Surface energy and maximum atomic spin moment across films that contain manganese, computed values

The values in the table are computed ones: the surface energy and maximum atomic spin moment of 11 films that contain manganese, from PBE runs in the unnamed code.

```
crystal          crystal structure    film  surface energy (J/m²)  max. spin moment of an atom (μB)
MnFeGe4(100)                  I422   8.9 Å                    1.4                             2.638
LaMn2Si2(101)               I4/mmm  11.3 Å                    1.7                             2.692
Mn2AlGa(110)                  Pmmm   8.7 Å                    1.5                             2.936
LuMnCoSi2(100)               I-4m2   7.7 Å                    2.0                             2.953
MnCrAlSb(001)                 P2_1   9.9 Å                    0.9                             3.280
MnTe2(001)                   Fd-3m   8.2 Å                    0.3                             3.297
Ba2TiMnSb4(100)              I-4m2   4.4 Å                    0.6                             3.556
MnFeCoNi(110)                 P4mm   6.1 Å                    2.0                             3.569
MnFeNi(110)                   I4mm   6.9 Å                    2.1                             3.600
MnCo2Pd(110)                  P4mm   7.8 Å                    1.9                             3.957
MnPtTe2(10-10)               P-3m1  11.1 Å                    0.2                             4.177
```

The maximum atomic spin moment spans the range from 2.638 μB for MnFeGe4(100) to 4.177 μB for MnPtTe2(10-10). We looked for a trend between the surface energy and the maximum atomic spin moment here and found none worth stating.